**Maximum gap near the Fermi level, change in volume per atom and distance to the site's neighbours across point defects in crystals that contain sulfur**

For 10 point defects in crystals that contain sulfur, the maximum gap near the Fermi level, change in volume per atom and distance to the site's neighbours were computed at the PBE+D3(BJ) level with GPAW. The table gives the results.

| crystal | crystal structure | defect | max. gap near the Fermi level (eV) | change in volume (%) | mean distance to neighbours (Å) |
|---|---|---|---|---|---|
| WMoSe3S | P3m1 | P-doped, −2% biaxial strain in the (0001) plane, cell of 24 atoms | 0.538 | -1.81 | 2.419 |
| WMoTe2S2 | P-6m2 | Ta-doped, cell of 24 atoms | 0.399 | 0.25 | 2.467 |
| WMoSe2S2 | P3m1 | Cl-doped, cell of 24 atoms | 0.417 | -0.84 | 2.506 |
| WMoS4 | P-3m1 | 4.17% Cl | 0.426 | -0.30 | 2.509 |
| W3MoSeS7 | P3m1 | Br-doped, cell of 48 atoms | 0.390 | 0.08 | 2.636 |
| ZrHfSe2S2 | P-3m1 | Cl-doped, cell of 24 atoms | 0.362 | -1.03 | 2.646 |
| GeSnS4 | P3m1 | 6.25% Cl | 0.535 | 1.56 | 2.657 |
| Ga3InSe3S | P3m1 | 16.7% Hg | 0.204 | -0.02 | 2.670 |
| WSeS | P-6m2 | Sb-doped, cell of 36 atoms | 0.563 | 1.36 | 2.743 |
| La4Se3S3 | Pmc2_1 | 8.33% Cl | 0.535 | -0.15 | 3.020 |

The maximum gap near the Fermi level is largest for Sb-doped WSeS at 0.563 eV and smallest for Ga3InSe3S with 16.7% Hg at 0.204 eV. We find no clear link between the change in volume per atom and the maximum gap near the Fermi level for this set of crystals.